### Calculated formation energy, effective electron mass and mean nearest-neighbour distance of crystals that contain tantalum

The table holds calculated formation energy, effective electron mass and mean nearest-neighbour distance for 13 crystals that contain tantalum. The method was r2SCAN, and the program was VASP.

| crystal | structure | formation energy (eV/atom) | electron mass (mₑ) | mean nearest-neighbour distance (Å) |
|---|---|---|---|---|
| TaVMoO8 | Cm | -2.5228 | 1.2 | 1.7879 |
| TaAl2SbO8 | P2 | -2.8055 | 0.8 | 1.8975 |
| BaSrTaAlO6 | F-43m | -3.3685 | 0.9 | 2.1189 |
| YTaNi2Sn2 | R3m | -0.5347 | 0.4 | 2.5485 |
| NaLiTa2O6 | R3 | -2.9377 | 1.0 | 1.9819 |
| LaTa2AlO8 | Cm | -3.1726 | 1.0 | 1.9168 |
| TaNbSb2O10 | Pm | -2.2221 | 0.5 | 1.9148 |
| Li2TaNbO6 | Pmm2 | -2.8058 | 0.6 | 1.8840 |
| LaYTaNbO8 | P2 | -3.5289 | 3.0 | 1.9884 |
| TaAu3Te2S2 | Cmm2 | -0.3528 | 0.3 | 2.4931 |
| BaTaNO2 | P4mm | -2.6469 | 0.5 | 2.1272 |
| LuTa2AlO8 | P2 | -3.3870 | 2.5 | 1.9338 |
| TaSN | C2/m | -0.9963 | 1.3 | 2.0622 |

LaYTaNbO8 has the largest effective electron mass in the table, 3.0 mₑ. The smallest effective electron mass belongs to TaAu3Te2S2, with 0.3 mₑ. Crystals with a higher formation energy mostly have a smaller effective electron mass. Compare TaSN and Li2TaNbO6. The formation energy is higher for TaSN, -0.9963 eV/atom against -2.8058 eV/atom. Still, the effective electron mass of TaSN is larger, 1.3 mₑ against 0.6 mₑ. TaVMoO8 and BaSrTaAlO6 give a second exception. TaVMoO8 has the higher formation energy, -2.5228 eV/atom against -3.3685 eV/atom. Yet its effective electron mass is larger, at 1.2 mₑ against 0.9 mₑ for BaSrTaAlO6. A similar formation energy does not mean a similar effective electron mass. BaSrTaAlO6 and LuTa2AlO8 show this. Their formation energy values are -3.3685 eV/atom and -3.3870 eV/atom. Their effective electron mass values are 0.9 mₑ and 2.5 mₑ.